For 11 crystals of space group C222, the density and Young's modulus were computed with PET-OMat-S using UPET, and the results are given in the table.

```
crystal       density (g/cm³)  Young's modulus (GPa)
HfTiNb2Ge8                8.2                 203.83
Ti2VMoSi8                 4.7                 297.30
Si8SnC3                   3.3                 171.91
TiTaV2Si8                 5.6                 292.55
Hg5TeSe2S2                7.4                  39.56
Sc2NbVAl4Sb4              5.8                 119.09
Hf3NbSi8                  7.5                 242.86
TiVW2N2                  11.5                 219.99
Zr3TiSi4Ge4               5.9                 196.83
Lu2FeNi3B4C2              8.5                 170.74
TiTaSi3Ge                 7.2                 263.25
```

The Young's modulus and the density of these crystals show no evident connection. A mean density of 5.7 g/cm³ is found for the 6 crystals that contain silicon, against 8.3 g/cm³ for all others in the table. In terms of Young's modulus, Si8SnC3 (171.91 GPa) and Lu2FeNi3B4C2 (170.74 GPa) are almost indistinguishable. Their density, however, is 3.3 g/cm³ and 8.5 g/cm³ respectively. Values of the density extend from 11.5 g/cm³ in the case of TiVW2N2 to 3.3 g/cm³ in the case of Si8SnC3.